Computed minimum direct gap and volume per atom for crystals of space group Amm2

This table gives the minimum direct gap and volume per atom of 9 crystals of space group Amm2. All values were calculated with PBEsol using GPAW.

| crystal | minimum direct gap (eV) | volume per atom (Å³) |
|---|---|---|
| ZrHf2TiO8 | 2.874 | 10.66 |
| TiGeO3 | 2.304 | 12.00 |
| BaTi2PbO6 | 2.436 | 12.57 |
| Mg2CrMoO8 | 2.592 | 12.60 |
| HfGeO3 | 2.971 | 13.81 |
| ZrGeO3 | 2.941 | 13.89 |
| YVPb2O6 | 2.570 | 15.25 |
| Ta3NbO10 | 2.712 | 17.22 |
| Si15Sn | 0.281 | 20.85 |

The minimum direct gaps show no clear dependence on the volumes per atom in this table. The smallest minimum direct gap in this set is that of Si15Sn (0.281 eV), and the largest is that of HfGeO3 (2.971 eV).